**Degree of spin polarisation near the Fermi level, lattice parameter a and formation energy for a set of crystals of space group P-3m1**

For 7 crystals of space group P-3m1, the degree of spin polarisation near the Fermi level, lattice parameter a and formation energy were calculated in the unnamed code at the r2SCAN+rVV10 level and are listed below.

```
crystal    degree of spin polarisation (%)  a (Å)  formation energy (eV/atom)
Ga2Fe2O5                             86.09  3.117                       −1.70
Ga2CoS4                              99.99  3.582                       −0.77
CrGa2S4                              76.84  3.666                       −0.89
VSnSe4                               73.78  3.669                       −0.58
Ga2Fe2Se5                            90.53  3.795                       −0.44
BaEuSi4                              28.74  4.012                       −0.51
Ga2Fe2Te5                            63.20  4.072                       −0.12
```

As a general tendency, a larger lattice parameter a goes with a lower degree of spin polarisation near the Fermi level in this table. One exception: Ga2Fe2Se5 has the larger lattice parameter a (3.795 Å against 3.666 Å for CrGa2S4), yet its degree of spin polarisation near the Fermi level (90.53 %) is higher than that of CrGa2S4 (76.84 %).